Calculated density, band gap and mean nearest-neighbour distance for crystals of space group Imm2

10 crystals of space group Imm2 with their density, band gap and mean nearest-neighbour distance, calculated with revPBE+D3 in SIESTA 5.4.2.

```
crystal      density (g/cm³)  band gap (eV)  mean nearest-neighbour distance (Å)
Mg2Zn3Te4Se              4.8            1.8                                2.632
AlB3N4                   2.5            2.4                                1.507
Cd3SeS2                  5.1            1.1                                2.554
Zn3Hg2Te4Se              6.7            0.6                                2.644
ZnCd2Hg2S5               5.8            0.8                                2.486
Zn3Cd2Te4Se              5.7            1.1                                2.644
Zn3Be2Te4Se              5.4            1.9                                2.490
Cd3HgTe3S                6.2            0.5                                2.662
In3Sb2P                  5.3            0.0                                2.675
Hg3SeS2                  7.6            0.0                                2.572
```

- Mean nearest-neighbour distance is largest for In3Sb2P (2.675 Å) and smallest for AlB3N4 (1.507 Å).
- Where mean nearest-neighbour distance is larger, band gap is mostly smaller.
- An exception is Mg2Zn3Te4Se: its mean nearest-neighbour distance is larger than that of ZnCd2Hg2S5 (2.632 Å against 2.486 Å), yet its band gap is larger (1.8 eV against 0.8 eV).
- The tendency also fails for Zn3Hg2Te4Se and Hg3SeS2: with a larger mean nearest-neighbour distance than Hg3SeS2 (2.644 Å against 2.572 Å), Zn3Hg2Te4Se still has a larger band gap (0.6 eV against 0.0 eV).
- Mg2Zn3Te4Se and In3Sb2P have nearly the same mean nearest-neighbour distance (2.632 Å, 2.675 Å) but clearly different band gap (1.8 eV, 0.0 eV).

revPBE+D3 tends to give band gaps below the measured values.